Results for crystals of space group R32 that contain nitrogen: lattice parameter c, mean nearest-neighbour distance, bulk modulus and formation energy

The lattice parameter c, mean nearest-neighbour distance, bulk modulus and formation energy of 7 crystals of space group R32 that contain nitrogen were computed with the unnamed plane-wave code, using r2SCAN, and are shown in the following table.

```json
[
  {"crystal": "TaNb2N3", "c (Å)": 8.637, "mean nearest-neighbour distance (Å)": 2.22, "bulk modulus (GPa)": 341, "formation energy (eV/atom)": -1.34},
  {"crystal": "Ta2NbN3", "c (Å)": 8.645, "mean nearest-neighbour distance (Å)": 2.22, "bulk modulus (GPa)": 351, "formation energy (eV/atom)": -1.34},
  {"crystal": "Ta2WN3", "c (Å)": 8.613, "mean nearest-neighbour distance (Å)": 2.21, "bulk modulus (GPa)": 373, "formation energy (eV/atom)": -0.95},
  {"crystal": "TaW2N3", "c (Å)": 8.626, "mean nearest-neighbour distance (Å)": 2.20, "bulk modulus (GPa)": 386, "formation energy (eV/atom)": -0.55},
  {"crystal": "TaMo2N3", "c (Å)": 8.531, "mean nearest-neighbour distance (Å)": 2.19, "bulk modulus (GPa)": 363, "formation energy (eV/atom)": -0.72},
  {"crystal": "Ta2VN3", "c (Å)": 8.415, "mean nearest-neighbour distance (Å)": 2.17, "bulk modulus (GPa)": 354, "formation energy (eV/atom)": -1.32},
  {"crystal": "TaV2N3", "c (Å)": 8.169, "mean nearest-neighbour distance (Å)": 2.10, "bulk modulus (GPa)": 351, "formation energy (eV/atom)": -1.33}
]
```

Of the crystals in the table, Ta2NbN3 has the largest lattice parameter c (8.645 Å) and TaV2N3 the smallest (8.169 Å). As a rule, the mean nearest-neighbour distance is larger where the lattice parameter c is larger, though the rule is not strict. One exception is TaW2N3. Its lattice parameter c is larger than that of Ta2WN3 (8.626 Å against 8.613 Å), and still its mean nearest-neighbour distance, at 2.20 Å, is smaller than that of Ta2WN3, at 2.21 Å.